We calculated the defect formation energy and gap between filled and empty levels of 16 point defects in crystals that contain zinc with PBEsol in GPAW. The results are collected in the table below.

```
crystal      crystal structure                                               defect  defect formation energy (eV)  gap between filled and empty levels (eV)
MgZn6Te7                   R3m    Te-on-Zn antisite (site 6 of 6), cell of 42 atoms                         2.511                                       0.7
Zn3SeS2                   P3m1     S-on-Zn antisite (site 5 of 6), cell of 36 atoms                         3.336                                       1.1
Zn3CdSe2S2                Cmm2                  Zn-on-Cd antisite, cell of 32 atoms                        -0.353                                       1.2
Mg3Zn2CdO6                  Cm            O vacancy (site 1 of 6), cell of 23 atoms                         4.859                                       1.0
ZnAl2O4                 spinel                     H interstitial, cell of 29 atoms                         2.787                                       0.5
MgZnCd2O4                   Pm           Cd vacancy (site 2 of 2), cell of 31 atoms                         4.582                                       0.0
Zn2BeCd3S6                P3m1                    Xe interstitial, cell of 37 atoms                         4.356                                       1.0
Zn4TeSe2S                   Pm    Te-on-Se antisite (site 1 of 2), cell of 32 atoms                         0.621                                       0.8
Rb2CaZnF6               P4/mmm                         Rb vacancy, cell of 29 atoms                         5.870                                       0.0
Zn4CdSe4S                  R3m           Zn vacancy (site 2 of 4), cell of 29 atoms                         3.221                                       0.0
Zn4Te3Se                 P-4m2                         Se vacancy, cell of 31 atoms                         3.270                                       1.3
ZnCd6S7                     Cm                     S interstitial, cell of 29 atoms                         1.399                                       0.7
ZnIn2O4                 spinel                         Zn vacancy, cell of 27 atoms                         6.491                                       0.0
Zn2InCuSe4               I-42m                         Cu vacancy, cell of 31 atoms                         0.703                                       0.0
MgZn4O5                    R3m            O vacancy (site 1 of 5), cell of 29 atoms                         5.329                                       0.6
Zn3Hg2Se3S2                R3m  Hg vacancy (next to 1 S and 3 Se), cell of 29 atoms                         1.491                                       0.0
```

In this table, the defect formation energy and the gap between filled and empty levels show no clear relation. If we take the 7 crystals that contain selenium, their average defect formation energy is 1.756 eV. The remaining crystals average 4.243 eV. The Zn vacancy in Zn4CdSe4S and the Se vacancy in Zn4Te3Se have nearly the same defect formation energy (3.221 eV and 3.270 eV), but clearly different gaps between filled and empty levels (0.0 eV and 1.3 eV). Two conventions apply to the defect energies: the defects are neutral, and atoms are exchanged with the pure elements.